### Calculated substitution energy, distance to the site's neighbours and change in volume per atom of point defects in crystals that contain rhodium

Listed here are 10 point defects in crystals that contain rhodium with their substitution energy, distance to the site's neighbours and change in volume per atom. I obtained every value from r2SCAN calculations run in VASP.

```
crystal   crystal structure                      defect  substitution energy (eV)  mean distance to neighbours (Å)  change in volume (%)
LiRhB2                P-6m2   P-doped, cell of 24 atoms                     0.973                           1.7779                  4.18
RhTe2                  Pa-3   P-doped, cell of 24 atoms                     0.117                           2.5133                 -2.24
LaRhGe3                I4mm  Ga-doped, cell of 25 atoms                    -0.142                           2.6045                 -0.14
Rh3Sn2S2               R-3m  Bi-doped, cell of 28 atoms                     1.931                           2.6558                  2.07
Rh2Bi          antifluorite  Pb-doped, cell of 24 atoms                     0.462                           2.6829                 -0.03
Rh                      fcc  Ir-doped, cell of 27 atoms                    -0.098                           2.6855                  0.14
AlRh3              P6_3/mmc  Ga-doped, cell of 24 atoms                     0.748                           2.6895                  0.14
HfRh3            Cu3Au type  Ti-doped, cell of 32 atoms                     0.600                           2.7248                 -0.79
Rh3W               P6_3/mmc  Ta-doped, cell of 24 atoms                    -1.470                           2.7316                  0.42
Zr2Rh                I4/mcm  Fe-doped, cell of 24 atoms                     1.901                           2.7498                 -0.27
```

Fe-doped Zr2Rh has the largest distance to the site's neighbours in the table, at 2.7498 Å, and P-doped LiRhB2 the smallest, at 1.7779 Å. The change in volume per atom and the distance to the site's neighbours do not follow each other in any clear way here.

All defects here are neutral. Their energies refer to atoms exchanged with the pure elements.